### Crystals with the Heusler structure, lattice parameter a, shear modulus and transverse speed of sound

The table gives lattice parameter a, shear modulus and transverse speed of sound for 10 crystals with the Heusler structure, calculated with SevenNet-0 in SevenNet.

```
crystal   a (Å)  shear modulus (GPa)  transverse speed of sound (km/s)
LiCo2Si  5.4786                   66                             3.268
LiSc2Co  6.4654                   16                             2.069
FeCo2Pb  6.0774                   23                             1.427
AlFeCo2  5.7044                   61                             2.921
MgFeCo2  5.8373                   50                             2.739
VCr2Sn   6.0878                    7                             0.953
NbWMo2   6.4139                   41                             1.855
TiBeCo2  5.5924                   72                             3.291
InFeCo2  5.9675                   43                             2.187
TiCo2Sn  6.0900                   15                             1.339
```

Where the transverse speed of sound is higher, the shear modulus is mostly higher too. LiSc2Co and FeCo2Pb go against this tendency. The transverse speed of sound of LiSc2Co is 2.069 km/s and that of FeCo2Pb is 1.427 km/s, but the shear modulus of LiSc2Co, 16 GPa, is lower than that of FeCo2Pb, 23 GPa. The transverse speed of sound is highest for TiBeCo2 and lowest for VCr2Sn.